Below, 12 crystals of four elements are listed together with their formation energy, density, minimum direct gap and volume per atom. All values were computed in GPAW 26.7.0 with PBE+D3(BJ).

| crystal | formation energy (eV/atom) | density (g/cm³) | minimum direct gap (eV) | volume per atom (Å³) |
|---|---|---|---|---|
| K2SrH2Br2 (P4/mmm) | −1.22 | 2.5 | 2.97 | 31.259 |
| ZrTiSeS5 (Pm) | −1.22 | 4.0 | 0.66 | 19.540 |
| LiInI2Br2 (P2/m) | −1.18 | 4.8 | 1.67 | 30.776 |
| TiSn3Se3S5 (P3m1) | −0.66 | 4.9 | 0.30 | 22.640 |
| Ga8Te3Se3S2 (Pm) | −0.49 | 5.0 | 0.53 | 25.895 |
| ZnCdAsI (P3m1) | −0.32 | 5.4 | 0.22 | 29.152 |
| HfSn2Se2S4 (Cm) | −0.82 | 5.5 | 0.92 | 23.454 |
| Cu2WSe2S2 (P2) | −0.34 | 5.7 | 1.41 | 22.238 |
| In6Te4Se3S2 (Cm) | −0.41 | 5.7 | 0.31 | 29.033 |
| PtSn2SeS5 (P3m1) | −0.47 | 5.9 | 1.29 | 21.166 |
| Au2PH2Cl (Pm) | 0.08 | 7.0 | 0.63 | 18.266 |
| WMoTeSe3 (Pmc2_1) | −0.50 | 8.5 | 1.00 | 20.890 |

Density and formation energy are positively correlated in this set: crystals whose density is higher mostly have a higher formation energy. One exception concerns WMoTeSe3 and ZnCdAsI. The density is higher for WMoTeSe3 (8.5 g/cm³) than for ZnCdAsI (5.4 g/cm³), whereas the formation energy is lower for WMoTeSe3 (−0.50 eV/atom) than for ZnCdAsI (−0.32 eV/atom). Among the entries, 3 crystals contain tellurium. Their mean density is 6.4 g/cm³, against 5.1 g/cm³ for the rest of the table. WMoTeSe3 and K2SrH2Br2 mark the two ends of the density range, at 8.5 g/cm³ and 2.5 g/cm³ respectively. Calculations of this kind do not show whether all of these crystals can be made, and some of them exist only on paper.